# Computed values of Young's modulus and elastic constant C11 for crystals that contain aluminium

I used UPET with PET-OMat-S to calculate the Young's modulus and elastic constant C11 of 14 crystals that contain aluminium. The table collects the results.

| crystal | Young's modulus (GPa) | C11 (GPa) |
|---|---|---|
| Hf5Al2C3 (R-3m) | 258 | 301.3 |
| AlMo2 (I4/mmm) | 198 | 276.1 |
| Al6NiPt3 (P3m1) | 190 | 231.3 |
| Sc3AlGe (Pm-3m) | 94 | 165.8 |
| Al4CoNiIr2 (P4/mmm) | 151 | 211.3 |
| Al6Co2RhIr3 (P-3m1) | 229 | 340.1 |
| TiAlCu (I4mm) | 156 | 168.0 |
| Al3CoNiCu (P3m1) | 163 | 271.5 |
| AlGa4As2P3 (R3m) | 109 | 135.6 |
| Sc2AlInN4 (P3m1) | 144 | 227.1 |
| Al5FeCu4 (P4/mmm) | 117 | 168.4 |
| Al3Ga2As4P (R3m) | 102 | 128.5 |
| AlNi2Mo (Heusler) | 82 | 194.3 |
| Al3CoPtRh (P4mm) | 155 | 203.1 |

The elastic constant C11 tends to grow with the Young's modulus, with some exceptions. One deviation concerns TiAlCu and Sc2AlInN4: with 156 GPa against 144 GPa, TiAlCu has the higher Young's modulus, yet its elastic constant C11, 168.0 GPa, is lower than the 227.1 GPa of Sc2AlInN4. The Young's modulus ranges from 82 GPa for AlNi2Mo to 258 GPa for Hf5Al2C3.